Calculations with RPBE, carried out in Elk, give the band gaps of the 9 crystals that contain gallium listed below. All calculations start from structures relaxed earlier with LDA. No calculation is needed for the mean atomic mass, which is given by the formula. Compared with measurement, band gaps from RPBE are usually too small.

| crystal | structure | mean atomic mass (u) | band gap (eV) |
|---|---|---|---|
| GaPt3 | Cu3Au type | 163.74 | 0.0 |
| GaSbN2 | P-4m2 | 54.87 | 0.0 |
| GaInN2 | P-4m2 | 53.14 | 0.5 |
| GaN | rock salt | 41.87 | 0.9 |
| GaN | NiAs type | 41.87 | 1.6 |
| Al2GaP3 | P3m1 | 36.10 | 1.6 |
| GaN | zinc blende | 41.87 | 2.0 |
| GaN | wurtzite | 41.87 | 2.2 |
| GaAlN2 | P-4m2 | 31.18 | 3.0 |

On the whole, a larger band gap goes with a lower mean atomic mass in this table. Compared with Al2GaP3, GaN (wurtzite) has the larger band gap (2.2 eV against 1.6 eV). Even so, its mean atomic mass is higher: 41.87 u against 36.10 u.